Computed values of work function and density of states near the Fermi level for films with (100) faces

The following table holds calculated work function and density of states near the Fermi level for 7 films with (100) faces. The calculations used r2SCAN and were run in VASP 6.6.1. The crystal structures had been relaxed beforehand with LDA.

| crystal | crystal structure | film | work function (eV) | DOS within 0.2 eV of the Fermi level (states/eV per atom) |
|---|---|---|---|---|
| LaNiBN(100) | P4/nmm | 7.4 Å | 2.930 | 0.42 |
| Sc2Ni2Sn(100) | P4/mbm | 10.5 Å | 3.168 | 0.50 |
| Al2GaAsN2(100) | I-4m2 | 8.4 Å | 3.659 | 0.09 |
| Al8Co3(100) | C2/m | 12.1 Å | 4.096 | 0.34 |
| InPd2As(100) | Pmn2_1 | 3.5 Å | 4.357 | 0.59 |
| W3Mo2(100) | C2/m | 12.8 Å | 4.386 | 0.68 |
| PdPt(100) | P4/nmm | 5.5 Å | 5.243 | 1.83 |

The largest work function in the table belongs to PdPt(100), the smallest work function to LaNiBN(100). As a tendency, the density of states near the Fermi level is higher in those crystals whose work function is larger. Al2GaAsN2(100) and LaNiBN(100) go against this tendency: Al2GaAsN2(100) has the larger work function of the two (3.659 eV against 2.930 eV), yet its density of states near the Fermi level, 0.09 states/eV per atom, is lower than that of LaNiBN(100), 0.42 states/eV per atom. Al8Co3(100) and Sc2Ni2Sn(100) form a second exception: Al8Co3(100) has the larger work function (4.096 eV against 3.168 eV), yet its density of states near the Fermi level is lower (0.34 states/eV per atom against 0.50 states/eV per atom).